**Crystals that contain sulfur: calculated elastic constant C13, minimum optical phonon frequency and longitudinal speed of sound**

The table below lists the elastic constant C13, minimum optical phonon frequency and longitudinal speed of sound of 19 crystals that contain sulfur, calculated with LDA in GPAW 26.7.0.

```
crystal,C13 (GPa),min. optical phonon at Γ (cm⁻¹),longitudinal speed of sound (km/s)
ZnS (wurtzite),51,71.00,5.6
MgCd2Te2S (I-4m2),43,37.70,3.7
Cd2SnS3 (P-3m1),64,69.94,4.6
BeHgS2 (P-4m2),70,70.88,4.5
ZnCdSeS (P3m1),47,45.25,4.3
BeCd2Te2S (I-4m2),49,47.82,4.0
Mg2SnS3 (P-3m1),55,77.69,5.9
MgHgS2 (P3m1),47,45.27,4.1
MgS (wurtzite),47,84.62,6.3
ZnHgS2 (P3m1),54,38.91,4.0
CsBiS2 (R-3m),33,45.93,3.7
MgHgS2 (P-4m2),57,54.61,4.1
LiAlS2 (R-3m),26,198.07,7.2
CaMoS4 (I4_1/a),39,22.34,4.6
Li2ZnSnS4 (I-42m),38,90.82,4.7
Pb2SeS (P4/mmm),14,21.44,3.6
GeS (R3m),38,87.13,5.1
CdS (wurtzite),51,42.03,4.3
NaNbSeS (P-6m2),42,48.56,5.4
```

Sorting the table by longitudinal speed of sound shows the minimum optical phonon frequency mostly increasing along with it. The rule does not hold for every pair. Although CaMoS4 has the higher longitudinal speed of sound (4.6 km/s, compared with 4.0 km/s for BeCd2Te2S), its minimum optical phonon frequency of 22.34 cm⁻¹ is lower than the 47.82 cm⁻¹ of BeCd2Te2S.